Computed values for films with (110) faces that contain silver: work function and density of states near the Fermi level

For 10 films with (110) faces that contain silver, the work function and density of states near the Fermi level were calculated with r2SCAN using GPAW, and the results are collected in the following table. All structures had first been relaxed using PBE, and these calculations start from the relaxed geometries.

| crystal | crystal structure | film | work function (eV) | DOS within 0.2 eV of the Fermi level (states/eV per atom) |
|---|---|---|---|---|
| Li3Y2Ag5(110) | – | 11 Å, Y at the surface | 3.01 | 0.62 |
| Na3Y3Zn2InAg3(110) | – | 8 Å, Zn at the surface | 3.17 | 0.79 |
| NaYInAg(110) | P4mm | 10.3 Å | 3.19 | 0.56 |
| Na3Y3InCd2Ag3(110) | – | 8 Å, Cd at the surface | 3.23 | 0.72 |
| Na3Y3InTl2Ag3(110) | – | 8 Å, Tl at the surface | 3.36 | 0.72 |
| LiAg(110) | – | 11 Å, Li at the surface | 3.55 | 0.29 |
| LiAg2(110) | – | 7 Å, Ag at the surface | 3.97 | 0.32 |
| CdAg2(110) | Immm | 9.8 Å | 4.42 | 0.33 |
| Al3NiAg2(110) | P4/mmm | 6.3 Å | 4.57 | 0.31 |
| LiGaAgPTe(110) | – | 10 Å, Ag at the surface | 4.83 | 0.27 |

The density of states near the Fermi level and the work function tend to move in opposite directions: most crystals with a higher density of states near the Fermi level have a smaller work function. Not every pair follows this rule. With 0.72 states/eV per atom against 0.56 states/eV per atom, Na3Y3InTl2Ag3(110) has a higher density of states near the Fermi level than NaYInAg(110), but its work function is larger: 3.36 eV compared with 3.19 eV.